## Calculated outward shift of the neighbours, gap between filled and empty levels and maximum shift of a host atom of point defects in crystals that contain gallium

Listed below are 7 point defects in crystals that contain gallium together with their outward shift of the neighbours, gap between filled and empty levels and maximum shift of a host atom. These values were obtained from PBEsol calculations in VASP 6.6.1.

```
crystal,crystal structure,defect,mean outward shift of neighbours (Å),gap between filled and empty levels (eV),max. shift of a host atom (Å)
Al3Ga2Sb4P,R3m,"Sb-on-Al antisite (next to 3 P and 1 Sb), cell of 30 atoms",0.22,0.435,0.32
Ga5Sb2As2P,R3m,"As-on-Ga antisite (site 3 of 5), cell of 30 atoms",0.11,0.000,0.28
GaAlSb2,P3m1,"Sb-on-Ga antisite, cell of 36 atoms",0.25,0.000,0.26
GaAl3N4,Pm-3m,"N-on-Al antisite, cell of 32 atoms",0.06,1.113,0.22
ScAl6GaN8,C2/m,"Al vacancy (site 2 of 3), cell of 47 atoms",0.13,0.000,0.16
Al2Ga4As3P3,P3m1,"P-on-As antisite (site 3 of 3), cell of 36 atoms",-0.07,0.839,0.07
Ga3AlN4,Pm,"Al-on-Ga antisite (site 1 of 3), cell of 32 atoms",-0.05,2.473,0.05
```

Separating the 3 crystals that contain antimony from the rest gives mean gaps between filled and empty levels of 0.145 eV and 1.106 eV, respectively. As a rule, though not without exceptions, the crystals with the larger gap between filled and empty levels are those with the smaller outward shift of the neighbours. This does not hold for the Sb-on-Al antisite in Al3Ga2Sb4P and the As-on-Ga antisite in Ga5Sb2As2P. The gap between filled and empty levels is 0.435 eV for the Sb-on-Al antisite in Al3Ga2Sb4P and 0.000 eV for the As-on-Ga antisite in Ga5Sb2As2P, whereas the outward shift of the neighbours is 0.22 Å for the Sb-on-Al antisite in Al3Ga2Sb4P and 0.11 Å for the As-on-Ga antisite in Ga5Sb2As2P, so that the outward shift of the neighbours of the Sb-on-Al antisite in Al3Ga2Sb4P is larger.